## Computed density and lattice parameter a of crystals of space group P3m1 that contain tin

The density and lattice parameter a shown here were obtained from LDA calculations in GPAW 26.7.0 for 17 crystals of space group P3m1 that contain tin.

\begin{tabular}{lrr}
\hline
crystal & density (g/cm³) & a (Å) \\
\hline
Si7Sn & 3.09 & 3.8899 \\
BeSnS2 & 3.83 & 3.5001 \\
Si2Sn & 4.08 & 4.0302 \\
Si3SnC4 & 4.55 & 3.1766 \\
Si3Ge3Sn2 & 4.71 & 4.0572 \\
Si5Ge2Sn5 & 4.80 & 4.1240 \\
Si2GeSnC2 & 5.00 & 3.4623 \\
Ti2GeSnC2 & 5.42 & 3.3443 \\
CdSnTeSe & 5.79 & 4.8161 \\
SnGeSiC & 5.79 & 3.0772 \\
Sn2Se3S & 5.90 & 3.7541 \\
CdSn2Se2S & 6.40 & 4.0647 \\
Ge2SnTe2Se & 6.50 & 4.1364 \\
GeSn4C3 & 6.75 & 3.6411 \\
HfSnSe3S & 6.75 & 3.6912 \\
SnPbCS & 6.83 & 3.6028 \\
SnPb3 & 8.15 & 4.7240 \\
\hline
\end{tabular}

Of all the crystals in the table, CdSnTeSe had the largest lattice parameter a (4.8161 Å), and SnGeSiC had the smallest lattice parameter a (3.0772 Å). Across the table, the lattice parameter a did not follow the density in any clear way. The 6 crystals that contain carbon had a mean lattice parameter a of 3.3840 Å, while the mean for the remaining crystals was 4.0716 Å. With a density of 5.79 g/cm³, CdSnTeSe was almost level with Sn2Se3S, which had 5.90 g/cm³. The lattice parameter a of the two, however, was 4.8161 Å and 3.7541 Å, a clear difference.